The table lists the Fermi velocity, net spin moment per atom and degree of spin polarisation near the Fermi level of 6 crystals that contain platinum, calculated with revTPSS in VASP. Relaxation of the crystal structures was done first, with PBE.

```
crystal  structure  mean Fermi velocity (×10⁵ m/s)  net moment per atom (μB)  degree of spin polarisation (%)
Al2CoPt     P4/mmm                             7.1                     0.195                               31
NiPdPt2       Pmmm                             2.9                     0.438                               37
CoNiPt2       Pmmm                             3.2                     0.858                               59
FeCoPt        I4mm                             3.5                     1.655                               61
FePt       WC type                             3.7                     1.596                               58
FePt          R-3m                             4.2                     1.646                               57
```

The net spin moment per atom and the degree of spin polarisation near the Fermi level mostly rise together across the table. Compared with CoNiPt2, FePt (R-3m) has the larger net spin moment per atom (1.646 μB against 0.858 μB) and still the lower degree of spin polarisation near the Fermi level (57 % against 59 %). A mean net spin moment per atom of 1.632 μB holds for the 3 crystals that contain iron, and one of 0.497 μB for the others.